### Calculated Young's modulus and mean nearest-neighbour distance of crystals that contain silicon

Below are 15 crystals that contain silicon with their Young's modulus and mean nearest-neighbour distance. The values come from rev-vdW-DF2 calculations run in VASP 6.6.1.

```
crystal                Young's modulus (GPa)  mean nearest-neighbour distance (Å)
SiH (P-3m1)                             46.6                               1.5023
SiC (P6_3mc)                           435.8                               1.8919
SiPbC2 (P-6m2)                          62.8                               2.0064
SiS2 (Ibam)                             20.0                               2.1477
SiS2 (P4_2/nmc)                         53.0                               2.1632
Si3GeS8 (I-42m)                         50.1                               2.1692
SiGeS4 (I4_1/a)                         47.4                               2.1751
Si4TeS7 (P1)                            17.9                               2.1793
SiTeS (Ima2)                            15.4                               2.2878
SiSe2 (I-42d)                           40.7                               2.3105
Si2Te3S (P1)                            17.0                               2.3590
SiSe2 (CdI2 type)                       65.3                               2.4851
ScSiTe3 (P-31m)                         42.8                               2.5739
InSiTe3 (P-31m)                         38.0                               2.5923
HfPtSi (half-Heusler)                  175.4                               2.6301
```

No clear trend links the Young's moduli to the mean nearest-neighbour distances in these data.